For 12 crystals of space group P3m1 that contain carbon, we worked out the elastic constant C33, Poisson's ratio and Debye temperature. The method was SevenNet-l3i5, and the program was SevenNet. The table shows the values. The mean atomic mass follows from the formula alone. It is not a result of the calculations.

```
crystal	mean atomic mass (u)	C33 (GPa)	Poisson's ratio	elastic Debye temperature (K)
Nb3VCN3	47.96	770.1	0.31	662.2
Ta2VCN2	75.48	761.3	0.31	514.5
NbMo3CN3	54.35	720.4	0.35	565.2
VWCN	65.20	696.4	0.28	593.5
HfTiCN	63.09	498.3	0.28	541.0
ZrHfCN	73.93	465.6	0.28	501.1
NbWSi3C5	42.11	418.0	0.36	453.8
NbCrC	52.30	342.3	0.39	391.5
TaMoAsC	90.96	334.7	0.33	367.1
NbGeC2	47.39	307.3	0.33	475.4
TiGeC2	36.13	237.6	0.35	504.8
Si3Pb4C	115.63	65.2	0.38	146.1
```

There is a trend in the table. Crystals with a higher elastic constant C33 tend to have a higher Debye temperature. The trend does not hold for NbWSi3C5 and TiGeC2. NbWSi3C5 has an elastic constant C33 of 418.0 GPa and TiGeC2 one of 237.6 GPa. Still, the Debye temperature of NbWSi3C5 is lower: 453.8 K against 504.8 K. Of all the crystals, Nb3VCN3 has the highest elastic constant C33 (770.1 GPa). Si3Pb4C has the lowest elastic constant C33 (65.2 GPa).